So we have 6 crystals of space group P2_1 that contain bismuth. For each, the table shows the lattice parameter b, lattice parameter c and mean nearest-neighbour distance, calculated with PBEsol. The code was VASP 6.6.1.

| crystal | b (Å) | c (Å) | mean nearest-neighbour distance (Å) |
|---|---|---|---|
| GaRu2Bi | 5.1191 | 5.071 | 2.5720 |
| Pt2BiN3 | 5.8429 | 6.407 | 1.8032 |
| Pt2Bi3P | 6.4660 | 6.512 | 2.5711 |
| Pd2Bi2TeSe | 6.5432 | 6.543 | 2.6795 |
| Pt2Bi3As | 6.5437 | 6.559 | 2.6520 |
| Pt2Bi3Sb | 6.6591 | 6.660 | 2.7244 |

Put the mean nearest-neighbour distance next to the lattice parameter b. Mostly, when one goes up, so does the other. The trend isn't perfect. Compare GaRu2Bi with Pt2BiN3. Mean nearest-neighbour distance: 2.5720 Å and 1.8032 Å. Lattice parameter b: 5.1191 Å and 5.8429 Å. So GaRu2Bi has the larger mean nearest-neighbour distance, but its lattice parameter b is smaller.